What follows is a set of 9 point defects in crystals that contain molybdenum, with the maximum atomic spin moment and maximum gap near the Fermi level of each worked out by calculation with rev-vdW-DF2 in VASP.

| crystal | crystal structure | defect | max. spin moment of an atom (μB) | max. gap near the Fermi level (eV) |
|---|---|---|---|---|
| WMoSeS3 | P3m1 | W-on-S antisite (site 2 of 3), cell of 24 atoms | 1.1 | 0.374 |
| WMoTe3Se | P3m1 | W-on-Te antisite (site 2 of 3), cell of 24 atoms | 0.0 | 0.302 |
| MoTeSe | P-6m2 | Mo-on-Se antisite, cell of 24 atoms | 1.4 | 0.265 |
| W2Mo2Se7S | P3m1 | Fe-doped, cell of 36 atoms | 1.3 | 0.267 |
| MoO3 | P2_1/m | 16.7% N | 0.5 | 0.792 |
| W3MoSe4S4 | Pmm2 | W-on-S antisite (next to 1 Mo and 2 W), cell of 24 atoms | 1.2 | 0.282 |
| WMoSe2S2 | P3m1 | W-on-Se antisite (next to 3 Mo), cell of 24 atoms | 1.2 | 0.272 |
| MoSe2 | P6_3/mmc | Mo-on-Se antisite, +3.6% biaxial strain in the (0001) plane, cell of 24 atoms | 1.4 | 0.249 |
| WMoO6 | P2_1/m | 8.33% N | 0.6 | 0.309 |

As a loose trend, the maximum atomic spin moment is smaller in those crystals whose maximum gap near the Fermi level is larger. One pair that breaks the pattern is the W-on-S antisite in WMoSeS3 and the W-on-Te antisite in WMoTe3Se. Although the W-on-S antisite in WMoSeS3 has a larger maximum gap near the Fermi level (0.374 eV, compared with 0.302 eV for the W-on-Te antisite in WMoTe3Se), its maximum atomic spin moment is larger (1.1 μB, compared with 0.0 μB).